The table below lists the lattice parameter c, lattice parameter b and volume per atom of 6 crystals of space group Pnnm, as they were calculated with PET-OMAD-S+D3(BJ) in UPET 0.3.1. The mean atomic mass was derived from the formula of each crystal rather than from the calculations.

```
crystal	c (Å)	mean atomic mass (u)	b (Å)	volume per atom (Å³)
OsAs2	2.9664	113.36	6.1487	16.38
RuAs2	2.9200	83.64	6.1265	16.09
FeAs2	2.8075	68.56	5.8605	14.28
OsS2	3.5862	84.78	5.5667	14.86
RuS2	3.5368	55.06	5.5387	14.58
FeS2	3.3150	39.99	5.2888	12.66
```

- The largest volume per atom in the table was that of OsAs2, 16.38 Å³, and the smallest was that of FeS2, 12.66 Å³.
- As a tendency, the volume per atom increased along with the mean atomic mass across the table.
- This did not hold for FeAs2 and RuS2. The mean atomic mass of FeAs2 was higher (68.56 u against 55.06 u), while its volume per atom was smaller (14.28 Å³ against 14.58 Å³).
- Crystals that contain sulfur, of which there were 3, had a mean volume per atom of 14.03 Å³, compared with 15.58 Å³ for all others.